### Band gap and Poisson's ratio computed for a set of crystals that contain oxygen

Below are calculated band gap and Poisson's ratio for 10 crystals that contain oxygen. The method throughout is r2SCAN+rVV10, and the code is VASP.

| crystal | band gap (eV) | Poisson's ratio |
|---|---|---|
| SnO2 (fluorite) | 0.9 | 0.360 |
| CeO2 (fluorite) | 2.2 | 0.319 |
| HfO2 (fluorite) | 4.3 | 0.306 |
| TiO (Pm-3m) | 0.0 | 0.429 |
| LaOF (half-Heusler) | 5.4 | 0.318 |
| NiH2O2 (P-3m1) | 2.5 | 0.246 |
| Y3InO (Pm-3m) | 0.0 | 0.253 |
| HgO (P3_221) | 1.3 | 0.340 |
| Zr3SnO8 (R-3) | 3.8 | 0.315 |
| MnH2O2 (P-3m1) | 1.2 | 0.256 |

We see no clear connection between the Poisson's ratio and the band gap in these crystals. The highest Poisson's ratio belongs to TiO, with 0.429, and the lowest Poisson's ratio to NiH2O2, with 0.246.